Band gaps computed for crystals of space group I4/mcm

For 8 crystals of space group I4/mcm, the table reports band gaps as obtained from calculations with WC. These calculations were carried out in Quantum ESPRESSO. Before these calculations, all structures had been relaxed with PBE. The mean atomic mass is not a calculated result. It follows directly from the chemical formula.

```
crystal  band gap (eV)  mean atomic mass (u)
AlTlH4           0.000                    39
Al2Cu            0.000                    39
Ta2Si            0.000                   130
LuBiO3           0.000                    86
SrTiO3           1.912                    37
Ba3TiO5          2.739                    60
LuAlO3           4.018                    50
SrHfO3           4.028                    63
```

Averaged over the 5 crystals that contain oxygen, the band gap is 2.539 eV. For the rest of the table the mean is 0.000 eV. Within this table, the band gap and the mean atomic mass show no evident correlation.

Band gaps calculated with WC are usually smaller than measured ones.